Calculated minimum optical phonon frequency and Fermi velocity of crystals of space group I4/mmm

For this exercise we took 7 crystals of space group I4/mmm and calculated their minimum optical phonon frequency and Fermi velocity with AM05, using SIESTA 5.4.2. The results are in the table.

| crystal | min. optical phonon at Γ (cm⁻¹) | mean Fermi velocity (×10⁵ m/s) |
|---|---|---|
| AlAu2 | 100.4 | 11.9 |
| AlCd2 | 102.9 | 12.5 |
| CaCd2 | 110.4 | 8.0 |
| Hf2Ag | 113.5 | 4.8 |
| AlRh2 | 128.0 | 2.9 |
| InNi3 | 140.7 | 1.9 |
| CaLi2 | 183.9 | 5.3 |

As a rule, a higher Fermi velocity went along with a lower minimum optical phonon frequency in this table. The rule was a tendency, and it had exceptions. The trend breaks for CaLi2 and AlRh2. Although the Fermi velocity of CaLi2 is higher (5.3 ×10⁵ m/s, compared with 2.9 ×10⁵ m/s for AlRh2), the minimum optical phonon frequency of CaLi2 is higher (183.9 cm⁻¹, compared with 128.0 cm⁻¹). Looking down the minimum optical phonon frequency column, we found the largest value for CaLi2 (183.9 cm⁻¹) and the smallest for AlAu2 (100.4 cm⁻¹). It was also useful to average by group. For the 3 crystals that contain aluminium, the mean minimum optical phonon frequency came to 110.4 cm⁻¹, compared with 137.1 cm⁻¹ for the remaining crystals.